# Volume per atom and minimum optical phonon frequency of crystals of space group R3m

The table below lists the volume per atom and minimum optical phonon frequency of 15 crystals of space group R3m. All values were calculated with PBE in VASP 6.6.1.

| crystal | volume per atom (Å³) | min. optical phonon at Γ (cm⁻¹) |
|---|---|---|
| BiSb7 | 32.709 | 37.78 |
| SnPbTeSe | 31.554 | 21.38 |
| HgCdSe2 | 30.327 | 27.71 |
| KLuTeS | 29.647 | 84.93 |
| Mg5SeS4 | 23.781 | 43.35 |
| Ga4InAs2P3 | 23.064 | 37.54 |
| Zn5SeS4 | 20.846 | 49.05 |
| CaBi2O4 | 17.755 | -58.07 |
| ZrAlAg2BO6 | 13.423 | -223.37 |
| HfSiC2 | 13.276 | 131.22 |
| Sc2O3 | 12.556 | 128.51 |
| Si4PbC5 | 11.956 | 76.14 |
| MgScGaO4 | 11.604 | 118.16 |
| B4P3N | 10.365 | 173.71 |
| MgAl2O4 | 9.671 | 216.94 |

The minimum optical phonon frequency ranges from -223.37 cm⁻¹ for ZrAlAg2BO6 to 216.94 cm⁻¹ for MgAl2O4. As a rule, crystals with a higher minimum optical phonon frequency are seen to have a smaller volume per atom, although there are exceptions.

The trend does not hold everywhere. Compared with ZrAlAg2BO6, BiSb7 has a higher minimum optical phonon frequency (37.78 cm⁻¹ against -223.37 cm⁻¹), but its volume per atom is larger (32.709 Å³ against 13.423 Å³). The minimum optical phonon frequency of BiSb7 (37.78 cm⁻¹) is close to that of Ga4InAs2P3 (37.54 cm⁻¹). Their volume per atom, however, differs clearly, with 32.709 Å³ for BiSb7 against 23.064 Å³ for Ga4InAs2P3.

In the table of phonon frequencies, a negative value is used to stand for an imaginary frequency. Such a frequency indicates that the structure is not stable in this form.